Calculations with PBE in VASP 6.6.1 provide the change in volume per atom and maximum atomic spin moment of 16 point defects in crystals that contain titanium, which are given in the table below.

```
crystal,crystal structure,defect,change in volume (%),max. spin moment of an atom (μB)
TiMnO3,R-3,"In-doped, cell of 40 atoms",0.992,4.304
BaTiFe2O6,R3,"Ta-doped, cell of 40 atoms",1.891,3.691
Ti3SeS2,P-6m2,"Mn-doped, cell of 24 atoms",0.206,3.366
BaTiO3,Amm2,"Fe-doped, cell of 30 atoms",-0.369,3.050
TiCrCo4,F-43m,"Zr-doped, cell of 24 atoms",2.638,2.742
TiCrN2,P4/mmm,"C-doped, cell of 32 atoms",0.352,2.453
TiTaNbC3,P3m1,"Mn-doped, cell of 24 atoms",-1.000,2.145
TiCrO4,Cmmm,"In-doped, cell of 24 atoms",2.788,1.902
Mg7Ti,P-6m2,"Li-doped, cell of 24 atoms",-0.505,1.168
TiO2,Pnma,"V-doped, cell of 24 atoms",-1.206,0.854
Sr3Ti2O7,I4/mmm,14.3% N,1.419,0.491
ZrTi2Pb3O9,Pmm2,11.1% N,-0.384,0.450
ZrTiPb2O6,Pmm2,25% Bi,-2.142,0.396
Mg4TiN4,P-43m,12.5% C,2.124,0.328
TiSnPb2O6,P4mm,"Bi-doped, cell of 40 atoms",2.171,0.241
HfTi3O8,Cmmm,"Nb-doped, cell of 24 atoms",1.750,0.199
```

No clear connection between the change in volume per atom and the maximum atomic spin moment can be seen among these crystals.